### Crystals that contain strontium and their calculated bulk modulus and longitudinal speed of sound

For 15 crystals that contain strontium, the table reports bulk modulus and longitudinal speed of sound as obtained from calculations with PET-MAD-S 1.6. These calculations were carried out in UPET.

| crystal | structure | bulk modulus (GPa) | longitudinal speed of sound (km/s) |
|---|---|---|---|
| Sr2VGaO6 | P4/mmm | 171 | 7.5 |
| SrTaNO2 | I4/mcm | 179 | 6.5 |
| Sr3CdF8 | C2/m | 81 | 5.0 |
| BaSrF4 | R-3m | 66 | 4.8 |
| SrMg2Al | P4/mmm | 32 | 4.8 |
| Sr2Li2AsP | Pmm2 | 42 | 4.7 |
| Sr3GeSe4 | Pm-3m | 48 | 4.4 |
| SrCaPt10 | P6/mmm | 167 | 4.1 |
| SrSnSe2 | Fd-3m | 48 | 4.1 |
| Sr4Al3InSn4 | P3m1 | 40 | 3.9 |
| SrCa3Hg2Sn2 | P-4m2 | 41 | 3.8 |
| SrLaBi | Imm2 | 39 | 3.2 |
| BaSrSn6 | Fm-3m | 41 | 3.2 |
| KSr2AsI2 | P-6m2 | 23 | 3.1 |
| CsSr2AsI2 | P-6m2 | 21 | 2.7 |

Crystals with a higher bulk modulus tend to have a higher longitudinal speed of sound. One exception concerns SrCaPt10 and SrMg2Al. Of the two, SrCaPt10 has the higher bulk modulus, at 167 GPa compared with 32 GPa. Its longitudinal speed of sound of 4.1 km/s is nevertheless lower than the 4.8 km/s found for SrMg2Al. Of the crystals listed, Sr2VGaO6 has the highest longitudinal speed of sound, at 7.5 km/s. The lowest longitudinal speed of sound belongs to CsSr2AsI2, at 2.7 km/s.

Such results say nothing about whether each crystal can actually be made. Some of the crystals have so far been described only on paper.